Crystals that contain oxygen compared by density and mean nearest-neighbour distance

Using the chgnet package at the CHGNet 0.3.0 level, we computed the density and mean nearest-neighbour distance of 18 crystals that contain oxygen. The table collects these results. The mean atomic mass is included for comparison. It is taken from the formula and does not depend on the calculations.

```
crystal      structure  mean atomic mass (u)  density (g/cm³)  mean nearest-neighbour distance (Å)
MgTi2O4         spinel                    26             3.95                                1.994
TiVO4             R-3m                    27             4.82                                2.018
Ti5VO10           Amm2                    28             3.93                                1.931
ScGaO3            Pnma                    33             5.20                                2.002
TiSnO4          Pmn2_1                    38             5.50                                1.997
Zn5NiO6           P3m1                    40             5.37                                2.000
SrCaRu2O6       P4/mmm                    43             5.71                                2.138
Sr3FeMoO7         I4mm                    44             5.23                                2.114
GaI3O9            P6_3                    46             5.10                                1.852
V2In2S3O3           C2                    48             4.45                                2.145
TaNbO5            C2/m                    51             5.87                                1.950
MgSn2O3         Cmc2_1                    52             4.87                                2.080
NbO              Pm-3m                    54             6.99                                2.133
ZrHfO4          P2_1/c                    56             7.09                                2.101
LuFeO3          P6_3cm                    56             7.53                                2.023
Hf3SiO8           C2/m                    58             8.39                                1.923
Ta2O5             Pmmn                    63             7.40                                1.911
GdO        zinc blende                    87             7.42                                2.325
```

Compare the mean atomic mass with the density: where one is higher, the other is usually higher too. A counterexample is found in V2In2S3O3 and TiSnO4: 48 u against 38 u in mean atomic mass, so V2In2S3O3 has the higher mean atomic mass, but 4.45 g/cm³ against 5.50 g/cm³ in density, so its density is lower. V2In2S3O3 ends up less dense than TiSnO4 even with the heavier atoms. The volume per atom settles it: 17.7 Å³ for V2In2S3O3 against 11.6 Å³ for TiSnO4. Since density is just mean atomic mass divided by volume per atom, that difference in volume is the whole reason. Compare also MgSn2O3 with SrCaRu2O6. With 52 u against 43 u, MgSn2O3 has the higher mean atomic mass, while its density is lower: 4.87 g/cm³ for MgSn2O3 and 5.71 g/cm³ for SrCaRu2O6. Compared with SrCaRu2O6, the crystal MgSn2O3 has heavier atoms but is still less dense. Its atoms take up more room, 17.6 Å³ against 12.4 Å³ per atom. With density equal to mean atomic mass divided by volume per atom, the larger volume explains the difference completely.